Calculations with MS2, performed in GPAW, provide the Fermi velocity and density of states near the Fermi level of the 13 crystals of space group P4/mmm gathered in the following table. The structures used here had previously been relaxed with PBE. The column for mean atomic mass is derived from the chemical formula rather than from the calculations.

| crystal | mean Fermi velocity (×10⁵ m/s) | DOS within 0.2 eV of the Fermi level (states/eV per atom) | mean atomic mass (u) |
|---|---|---|---|
| IrRu | 6.823 | 0.91 | 147 |
| CuAgAu2 | 10.626 | 0.29 | 141 |
| CaCuSe2 | 7.710 | 0.26 | 65 |
| Ti2AlRh | 3.048 | 0.99 | 56 |
| NbWSiC | 5.461 | 0.59 | 79 |
| Zn2CuAg | 11.984 | 0.25 | 76 |
| CaCuO2 | 6.906 | 0.17 | 34 |
| TaNbSiC | 6.110 | 0.50 | 78 |
| TaNbN2 | 8.659 | 0.40 | 75 |
| LiInO | 7.614 | 0.16 | 46 |
| Al2CuRu | 6.741 | 0.29 | 55 |
| Ti2AlAg | 2.936 | 1.04 | 58 |
| Al2CuRh | 7.294 | 0.30 | 55 |

The density of states near the Fermi level ranges from 0.16 states/eV per atom for LiInO to 1.04 states/eV per atom for Ti2AlAg. In most cases, a crystal with a higher density of states near the Fermi level than another has a lower Fermi velocity. An example of an exception is provided by TaNbN2 and CaCuO2. The density of states near the Fermi level is higher for TaNbN2 (0.40 states/eV per atom) than for CaCuO2 (0.17 states/eV per atom), but the Fermi velocity is higher for TaNbN2, at 8.659 ×10⁵ m/s against 6.906 ×10⁵ m/s. CuAgAu2 and LiInO form one more exception. The density of states near the Fermi level is higher for CuAgAu2 (0.29 states/eV per atom) than for LiInO (0.16 states/eV per atom), whereas the Fermi velocity of CuAgAu2 is higher, with 10.626 ×10⁵ m/s against 7.614 ×10⁵ m/s for LiInO. If we separate the 6 crystals that contain copper from the rest, their mean density of states near the Fermi level is 0.26 states/eV per atom, against 0.66 states/eV per atom for the others.